For 7 point defects in crystals that contain oxygen, the table gives outward shift of the neighbours, maximum shift of a host atom, density of states near the Fermi level and defect formation energy as calculated with PBEsol in VASP.

| crystal | crystal structure | defect | mean outward shift of neighbours (Å) | max. shift of a host atom (Å) | DOS within 0.4 eV of the Fermi level (states/eV per atom) | defect formation energy (eV) |
|---|---|---|---|---|---|---|
| ZnCuO2 | P3m1 | Zn vacancy, cell of 35 atoms | 0.2 | 0.4 | 0.79 | 4.17 |
| RuBiO3 | R3c | Bi-on-Ru antisite, cell of 30 atoms | 0.2 | 0.4 | 0.44 | 0.49 |
| HfTiV2O8 | Cmm2 | V vacancy (site 1 of 2), cell of 23 atoms | 0.2 | 0.3 | 0.34 | 7.09 |
| IrSnO4 | I4_1md | Sn-on-Ir antisite, cell of 24 atoms | 0.0 | 0.1 | 0.32 | -2.72 |
| IrWO6 | P4/mmm | W-on-Ir antisite, cell of 32 atoms | 0.0 | 0.0 | 0.37 | -6.48 |
| TiIrO4 | Cmmm | Ti-on-Ir antisite, cell of 24 atoms | 0.0 | 0.1 | 0.34 | -6.75 |
| MnInO3 | P6_3/mmc | O vacancy (4-fold site), cell of 29 atoms | -0.1 | 0.1 | 0.19 | 4.30 |

Crystals with a larger outward shift of the neighbours mostly have a higher density of states near the Fermi level as well. The V vacancy in HfTiV2O8 and the W-on-Ir antisite in IrWO6 run against this: the V vacancy in HfTiV2O8 has the larger outward shift of the neighbours (0.2 Å against 0.0 Å), yet its density of states near the Fermi level is lower (0.34 states/eV per atom against 0.37 states/eV per atom). The density of states near the Fermi level is highest for the Zn vacancy in ZnCuO2 and lowest for the O vacancy in MnInO3, at 0.79 states/eV per atom and 0.19 states/eV per atom.